**Young's modulus, volume per atom and bulk modulus of crystals that contain mercury**

I ran PET-OMAD-S calculations in UPET for 14 crystals that contain mercury and collected their Young's modulus, volume per atom and bulk modulus in the table below.

```
crystal             Young's modulus (GPa)  volume per atom (Å³)  bulk modulus (GPa)
Hg2AsI (R3m)                           18                33.190                  27
ZnHg3Te4 (P-4m2)                       38                32.870                  42
BeHg3Te4 (P-43m)                       42                30.944                  47
HgTe (NiAs type)                       15                27.535                  52
HgAs2 (I4_122)                         44                25.362                  39
CdHgAs4 (F222)                         44                25.075                  39
CdHgS2 (R3m)                           43                25.018                  59
MgZn3Hg2Se6 (Cm)                       46                24.987                  54
Zn2Cd2HgSe3S2 (Cm)                     55                24.322                  59
Zn2HgSe3 (Imm2)                        61                24.270                  58
ZnHgSiSe2S2 (P-4)                      52                22.595                  39
Zn3HgSe2S2 (P3m1)                      67                22.175                  63
CaHgO2 (R-3m)                          74                16.967                  74
CdHgW2O8 (P2)                          76                12.766                 119
```

The bulk modulus ranges from 27 GPa for Hg2AsI to 119 GPa for CdHgW2O8. Sorting the table by bulk modulus puts most crystals in roughly the reverse order by volume per atom, so a higher bulk modulus usually means a smaller volume per atom. Not every crystal fits. Compared with ZnHgSiSe2S2, HgTe has a higher bulk modulus (52 GPa versus 39 GPa) but a larger volume per atom (27.535 Å³ versus 22.595 Å³). Averaged over the 3 crystals that contain arsenic, the bulk modulus is 35 GPa, against 61 GPa for the rest.